**Crystals that contain caesium, calculated band gaps**

We ran G0W0@LDA calculations in ABINIT for 7 crystals that contain caesium. The table shows the resulting band gaps. We did not relax the structures again here. They had already been relaxed with PBEsol. The column for mean atomic mass comes from the formula alone.

| crystal | band gap (eV) | mean atomic mass (u) |
|---|---|---|
| CsBr (rock salt) | 6.756 | 106 |
| CsCl (rock salt) | 7.575 | 84 |
| CsF (CsCl type) | 9.157 | 76 |
| CsPbCl3 (cubic perovskite) | 3.213 | 89 |
| CsSnBrCl2 (P4/mmm) | 1.191 | 80 |
| Cs3Bi (Fm-3m) | 0.904 | 152 |
| CsF (rock salt) | 8.446 | 76 |

Crystals with a larger band gap mostly have a lower mean atomic mass. Compare CsBr (band gap 6.756 eV, mean atomic mass 106 u) with CsSnBrCl2 (band gap 1.191 eV, mean atomic mass 80 u). Here the crystal with the larger band gap has the higher mean atomic mass. Along CsF (rock salt) 8.446 eV, CsCl 7.575 eV, CsBr 6.756 eV, every step down the group gives a lower value of band gap.